# Calculated Young's modulus, formation energy and maximum zone-centre phonon frequency without LO shift of crystals of space group P4/mmm that contain nitrogen

The table lists 10 crystals of space group P4/mmm that contain nitrogen with their Young's modulus, formation energy and maximum zone-centre phonon frequency without LO shift. All values were calculated with PET-OMat-S in UPET.

```
crystal	Young's modulus (GPa)	formation energy (eV/atom)	max. phonon at Γ, no LO shift (cm⁻¹)
ZrGeN2	208.08	-0.568	425
ZrMoN2	244.75	-0.963	474
ScInN2	275.88	-0.794	499
YHfN2	348.23	-1.756	534
ScGaN2	322.46	-0.928	537
SmTi2AlN	153.03	-0.759	544
TiAlCN	362.08	-0.871	595
ScAlN2	390.67	-1.442	630
Sc3GaN4	327.64	-1.450	659
Mn6Co2CN	148.24	-0.076	733
```

As a rule, the Young's modulus is lower where the formation energy is higher. The rule does not always hold. Among the departures from this tendency is TiAlCN. Its formation energy of −0.871 eV/atom exceeds the −0.963 eV/atom of ZrMoN2, whereas its Young's modulus (362.08 GPa) is higher than the 244.75 GPa found for ZrMoN2.

A further case does not fit either. For ScAlN2 the formation energy is −1.442 eV/atom, and for YHfN2 it is −1.756 eV/atom. The formation energy of ScAlN2 is therefore higher. Its Young's modulus, however, is higher: 390.67 GPa for ScAlN2 and 348.23 GPa for YHfN2. The Young's modulus decreases steadily along ScAlN2 390.67 GPa, ScGaN2 322.46 GPa, ScInN2 275.88 GPa. Here one element goes down a group of the periodic table. A calculated result does not mean the crystal can be made. Some of the crystals here are known only on paper.